Calculated transverse speed of sound and minimum optical phonon frequency of crystals that contain copper

For 10 crystals that contain copper, the transverse speed of sound and minimum optical phonon frequency were determined by calculation. The method was MACE-MPA-0 and the code was MACE 0.3.16.

| crystal | structure | transverse speed of sound (km/s) | min. optical phonon at Γ (cm⁻¹) |
|---|---|---|---|
| Nb6CoCu | Pm-3 | 2.8 | 121 |
| Li4FeCuO4 | P2/m | 3.5 | 97 |
| CoCuW6 | Pm-3 | 2.5 | 73 |
| CoNiCu2 | Pmm2 | 2.8 | 67 |
| AlCu2Ag | R3m | 2.2 | 63 |
| CuGeSbSe | R3m | 1.9 | 48 |
| Ni6Cu2AuSn3 | Immm | 1.8 | 47 |
| Ti2NbCo8Cu | Pmm2 | 3.0 | 46 |
| Cu2GeTe3 | Cm | 1.5 | 39 |
| GaCd2CuTe4 | Cm | 1.6 | 33 |

- The highest minimum optical phonon frequency in the table belongs to Nb6CoCu (121 cm⁻¹), and the lowest to GaCd2CuTe4 (33 cm⁻¹).
- A higher minimum optical phonon frequency is, for the most part, accompanied by a higher transverse speed of sound.
- One exception is CoCuW6 relative to Ti2NbCo8Cu. The minimum optical phonon frequency is 73 cm⁻¹ for CoCuW6 and 46 cm⁻¹ for Ti2NbCo8Cu, but the transverse speed of sound of CoCuW6, 2.5 km/s, is lower than the 3.0 km/s of Ti2NbCo8Cu.